## Crystals that contain palladium: mean nearest-neighbour distance and formation energy

For 18 crystals that contain palladium, mean nearest-neighbour distance and formation energy were calculated with r2SCAN using VASP 6.6.1. The results are listed below.

```
crystal             mean nearest-neighbour distance (Å)  formation energy (eV/atom)
In6Pd (P4/mmm)                                   2.9164                     −0.1530
Ag6AuPd (P4/mmm)                                 2.8683                     −0.0691
PdBi (P2_1/c)                                    2.8650                     −0.2554
Y3Pd4 (R-3)                                      2.8521                     −0.9575
Ca2InPd2 (C2/c)                                  2.8402                     −0.7683
In2Pd3Bi2 (C2/m)                                 2.7863                     −0.3640
TiPd2Sn (Heusler)                                2.7824                     −0.6141
Hg4Pd5 (I4/mmm)                                  2.7817                     −0.1323
MnPd3 (Cu3Au type)                               2.7624                     −0.3753
PdBiSe (P2_13)                                   2.6822                     −0.4041
PdPtSe2 (P-3m1)                                  2.6300                     −0.2145
Cu3Pd (Cu3Au type)                               2.6010                     −0.1051
K2PdCl4 (P4/mmm)                                 2.5785                     −1.6101
Pd2SiSn (Pmn2_1)                                 2.5398                     −0.4903
NiPdGe2 (Pmn2_1)                                 2.4134                     −0.3093
PdIr3Si3Ge (Pm)                                  2.4080                     −0.6472
Pd2B (I4/mcm)                                    2.3296                     −0.0839
Li2PdH4 (I4/mmm)                                 1.7976                     −0.3603
```

Formation energy does not follow mean nearest-neighbour distance in any clear way across this table. The mean nearest-neighbour distance of Ag6AuPd is 2.8683 Å, close to 2.8521 Å for Y3Pd4. Their formation energy values, −0.0691 eV/atom and −0.9575 eV/atom, are clearly apart. Of all entries, Ag6AuPd shows the highest formation energy and K2PdCl4 the lowest: −0.0691 eV/atom against −1.6101 eV/atom.